The table lists 11 crystals that contain calcium with their volume per atom, effective hole mass and minimum optical phonon frequency. All values were calculated with PBE in the unnamed plane-wave code.

```
crystal              volume per atom (Å³)  hole mass (mₑ)  min. optical phonon at Γ (cm⁻¹)
CaSnB2O6 (R-3)                     11.391             2.6                              163
BaCaTi2O6 (R3m)                    12.681             1.3                             -117
CaZn3O4 (Pm)                       13.535             0.8                               85
CaZnO2 (P-6m2)                     14.309             1.2                             -147
CaHf2SnO6 (Amm2)                   14.427             1.8                              -86
Sr3CaNb2O9 (P-3m1)                 14.582             1.7                             -157
SrCaO2 (R-3m)                      15.773             0.9                              129
CaTi2PbSeO5 (Amm2)                 15.948             0.6                               42
Ca3BAsO3 (P6_3/mmc)                17.241             0.7                               77
Ca4BiPO (I4mm)                     24.771             0.3                               77
Ca4BiSbO (I4mm)                    26.542             0.2                               66
```

On the whole, a crystal with a larger effective hole mass has a smaller volume per atom. This is a tendency, not a law. Sr3CaNb2O9 is an exception. Its effective hole mass is larger than that of CaZn3O4 (1.7 mₑ against 0.8 mₑ). Yet its volume per atom is larger: 14.582 Å³ against 13.535 Å³. The same happens with CaHf2SnO6 and BaCaTi2O6. Of the two, CaHf2SnO6 has the larger effective hole mass: 1.8 mₑ as against 1.3 mₑ. But the volume per atom of CaHf2SnO6 is larger than that of BaCaTi2O6, at 14.427 Å³ as against 12.681 Å³. The effective hole mass ranges from 0.2 mₑ for Ca4BiSbO to 2.6 mₑ for CaSnB2O6.

With PBE, expect volumes slightly above measured values. The densities will be slightly low as a result. Look for negative frequencies first. Each one is an imaginary frequency, and even one is enough to show that the structure is unstable in this form.